This table contains calculated values of the electron affinity, minimum direct gap and ionisation energy for 8 films with (111) faces. The calculations were made with HSE06@PBE in GPAW. The calculations were based on structures previously relaxed with LDA.

```
crystal        crystal structure                    film  electron affinity (eV)  minimum direct gap (eV)  ionisation energy (eV)
Ag2O(111)                      –   8 Å, O at the surface                    4.45                     1.55                     6.0
Ag6SO2(111)                    –   8 Å, S at the surface                    4.21                     2.13                     6.3
Ag6SeO2(111)                   –  8 Å, Se at the surface                    4.14                     2.15                     6.1
K2Se(111)           antifluorite                  17.2 Å                    1.06                     3.06                     4.0
K2S(111)            antifluorite                  12.5 Å                    0.91                     3.20                     4.0
Cs2TeCl6(111)              Fm-3m                  11.6 Å                    3.16                     3.44                     6.4
Cs2GeCl6(111)              Fm-3m                   5.7 Å                    3.72                     3.80                     7.5
CaF2(111)               fluorite                   9.2 Å                    0.99                     9.05                     9.8
```

Among the crystals listed, the minimum direct gap is largest for CaF2(111) at 9.05 eV and smallest for Ag2O(111) at 1.55 eV. Crystals with a larger electron affinity tend to have a smaller minimum direct gap. This does not hold for Cs2GeCl6(111) and K2Se(111). The electron affinity of Cs2GeCl6(111) is larger, 3.72 eV against 1.06 eV, while its minimum direct gap is larger, 3.80 eV against 3.06 eV. Crystals that contain oxygen, 3 in number, have a mean minimum direct gap of 1.94 eV. For the others the mean is 4.51 eV.